The calculations cover 11 crystals that contain lithium. They were run with SevenNet-0 in SevenNet. The table collects the resulting elastic constant C11 and density. Unlike the other columns, the mean atomic mass is not computed. It is taken from the formula.

| crystal | structure | C11 (GPa) | density (g/cm³) | mean atomic mass (u) |
|---|---|---|---|---|
| LiTaO3 | R-3c | 256 | 7.1 | 47.2 |
| Li2ScInO4 | I-4m2 | 213 | 4.5 | 29.7 |
| Li2TaBiO6 | R3 | 162 | 7.2 | 50.0 |
| LiZn5O3F5 | R3m | 146 | 4.7 | 34.1 |
| LiAgO | P4/mmm | 136 | 5.9 | 43.6 |
| LiY3Zn2Pd2 | R-3m | 71 | 5.7 | 77.2 |
| Li4FeF7 | F-43m | 56 | 2.4 | 18.0 |
| KLiS2 | P6_3/mmc | 36 | 1.9 | 27.5 |
| Na2LiFeF6 | P-3m1 | 28 | 2.7 | 22.3 |
| K5LiF6 | P-3m1 | 28 | 2.5 | 26.4 |
| LiCl | zinc blende | 27 | 1.7 | 21.2 |

The elastic constant C11 and the density tend to go together. A higher elastic constant C11 mostly comes with a higher density. Compare Li2ScInO4 with LiAgO. The elastic constant C11 of Li2ScInO4 is higher, 213 GPa against 136 GPa. But the density of Li2ScInO4 is lower, 4.5 g/cm³ against 5.9 g/cm³. The highest elastic constant C11 in the table is that of LiTaO3. The lowest is that of LiCl.